# Crystals of 5 elements compared by band gaps

We calculated the band gaps of 10 crystals of 5 elements with PBE. The calculations used CP2K. The table gives the results. The crystal structures were relaxed with PBEsol beforehand. The column for mean atomic mass is derived from the formula rather than calculated.

| crystal | mean atomic mass (u) | band gap (eV) |
|---|---|---|
| Zr2Hf4Ni3Pt3Ge6 (Pmm2) | 116 | 0.4 |
| Ba4Pd8Sb4PN3 (I4mm) | 98 | 0.0 |
| ScZrHf3AlN2 (P3m1) | 91 | 0.0 |
| CaTiPbBiO6 (F-43m) | 60 | 0.0 |
| HfSi2GePb2N8 (Cm) | 60 | 0.1 |
| Ba4ZrTiSn2O12 (I4/mmm) | 56 | 2.0 |
| Ba4ZrHfTi2O12 (I4/mmm) | 55 | 2.3 |
| BaSrHfTiO6 (F-43m) | 55 | 2.5 |
| HfSi3Ge2Sn2O16 (Pmm2) | 38 | 2.0 |
| SrCaGa2H2F8 (I4/mmm) | 30 | 4.6 |

The 3 crystals that contain nitrogen have a mean band gap of 0.0 eV. The others have a mean of 2.0 eV. In most cases, a higher mean atomic mass goes with a smaller band gap. An exception is Zr2Hf4Ni3Pt3Ge6. Its mean atomic mass of 116 u is higher than the 60 u of CaTiPbBiO6. Its band gap of 0.4 eV is larger than the 0.0 eV of CaTiPbBiO6.